The table below gives the density of states near the Fermi level, change in volume per atom and distance to the site's neighbours of 14 point defects in crystals that contain gold, calculated with PBEsol in the unnamed code.

| crystal | crystal structure | defect | DOS within 0.4 eV of the Fermi level (states/eV per atom) | change in volume (%) | mean distance to neighbours (Å) |
|---|---|---|---|---|---|
| Zn5Au | P-62m | 6.67% Al | 0.199 | 1.7 | 2.75 |
| InAuPd2Sn | P3m1 | Cd-doped, cell of 30 atoms | 0.369 | 1.6 | 2.88 |
| Cu5Au3Sn8 | P2/m | Pb-doped, cell of 32 atoms | 0.348 | 0.6 | 2.85 |
| Ba3Zn2Au2P4 | P-3m1 | Ga-doped, cell of 44 atoms | 0.248 | 0.2 | 2.52 |
| Ti3Au | Pm-3n | Pd-doped, cell of 64 atoms | 1.056 | -0.1 | 2.80 |
| Au5Sn | R32 | W-doped, cell of 24 atoms | 0.387 | -0.3 | 2.90 |
| Nb3Au2 | I4/mmm | Pt-doped, cell of 25 atoms | 0.684 | -0.3 | 3.00 |
| Cu3Au | Cu3Au type | Pt-doped, cell of 32 atoms | 0.279 | -0.6 | 2.60 |
| CuAu2Sn3 | P-3m1 | As-doped, cell of 36 atoms | 0.342 | -0.7 | 2.70 |
| Ta3Au | Pm-3n | V-doped, cell of 32 atoms | 1.100 | -0.7 | 2.98 |
| AuPt | WC type | Cu-doped, cell of 36 atoms | 0.582 | -0.9 | 2.78 |
| LaAu | Cmcm | 8.33% Y, −0.5% biaxial strain in the (001) plane | 0.821 | -0.9 | 3.09 |
| AuSnSb | P2_13 | Ge-doped, cell of 24 atoms | 0.412 | -1.2 | 2.65 |
| AuSn | NiAs type | 12.5% Si | 0.360 | -2.9 | 2.62 |

In most cases, a crystal whose density of states near the Fermi level is higher also has a larger distance to the site's neighbours. Compare Ge-doped AuSnSb with Pb-doped Cu5Au3Sn8: the density of states near the Fermi level is 0.412 states/eV per atom for Ge-doped AuSnSb and 0.348 states/eV per atom for Pb-doped Cu5Au3Sn8, so Ge-doped AuSnSb has the higher density of states near the Fermi level. Its distance to the site's neighbours, however, is smaller, 2.65 Å against 2.85 Å. The density of states near the Fermi level is highest for V-doped Ta3Au and lowest for Zn5Au with 6.67% Al, with values of 1.100 states/eV per atom and 0.199 states/eV per atom.